I calculated the distance to the site's neighbours and change in volume per atom of 9 point defects in crystals that contain iridium with PBEsol, using VASP, and the values are collected in the table below.

| crystal | crystal structure | defect | mean distance to neighbours (Å) | change in volume (%) |
|---|---|---|---|---|
| IrSi | P2_13 | Al-doped, cell of 32 atoms | 2.7324 | 1.303 |
| PdIr2 | I4/mmm | Ni-doped, −0.8% biaxial strain in the (001) plane, cell of 27 atoms | 2.6784 | −0.482 |
| V3Ir | Pm-3n | 25% Ni | 2.6126 | −1.675 |
| Li2GaIr | F-43m | Zn-doped, cell of 32 atoms | 2.5664 | 0.108 |
| TaIrSi | Pnma | Pt-doped, cell of 24 atoms | 2.4368 | 0.243 |
| CoIrSi4 | P4/mmm | Cu-doped, cell of 24 atoms | 2.4310 | −0.609 |
| BaIr2B2 | I4/mmm | C-doped, cell of 25 atoms | 2.0935 | −0.832 |
| IrO2 | Pa-3 | 12.5% P | 1.9970 | 7.466 |
| KLaIrO4 | I4mm | 5% N | 1.9462 | 0.123 |

I looked for a trend between change in volume per atom and distance to the site's neighbours, but the values look scattered. The spread in distance to the site's neighbours is set by Al-doped IrSi, at 2.7324 Å, and KLaIrO4 with 5% N, at 1.9462 Å.